Computed values for point defects in crystals that contain germanium: substitution energy, change in volume per atom and distance to the site's neighbours

The table lists the substitution energy, change in volume per atom and distance to the site's neighbours of 6 point defects in crystals that contain germanium. The values were calculated with BEEF-vdW in VASP 6.6.1.

| crystal | crystal structure | defect | substitution energy (eV) | change in volume (%) | mean distance to neighbours (Å) |
|---|---|---|---|---|---|
| ZnCu2GeS4 | I-42m | Ga-doped, cell of 40 atoms | -0.80 | -0.02 | 2.3157 |
| SiGe5 | C2/m | Al-doped, cell of 24 atoms | 0.34 | 0.31 | 2.4779 |
| Ni2Ge | P6_3/mmc | As-doped, cell of 36 atoms | 0.37 | 0.29 | 2.5593 |
| Mg8SiGe3 | Pm-3m | Bi-doped, cell of 24 atoms | 0.81 | 3.35 | 2.9847 |
| V3Ge | Pm-3n | Sn-doped, cell of 32 atoms | 1.17 | 1.69 | 2.7582 |
| Si4GeC2 | R3m | Sn-doped, cell of 42 atoms | 1.95 | 1.39 | 2.4728 |

Most crystals with a higher substitution energy also show a larger change in volume per atom. Compare Sn-doped Si4GeC2 and Bi-doped Mg8SiGe3. The substitution energy is 1.95 eV for Sn-doped Si4GeC2 and 0.81 eV for Bi-doped Mg8SiGe3. The change in volume per atom is 1.39 % for Sn-doped Si4GeC2 and 3.35 % for Bi-doped Mg8SiGe3. So Sn-doped Si4GeC2 has the higher substitution energy but the smaller change in volume per atom. Sn-doped Si4GeC2 has the highest substitution energy in the table (1.95 eV). The lowest belongs to Ga-doped ZnCu2GeS4 (-0.80 eV). All defects here are neutral, and their energies refer to atoms exchanged with the pure elements.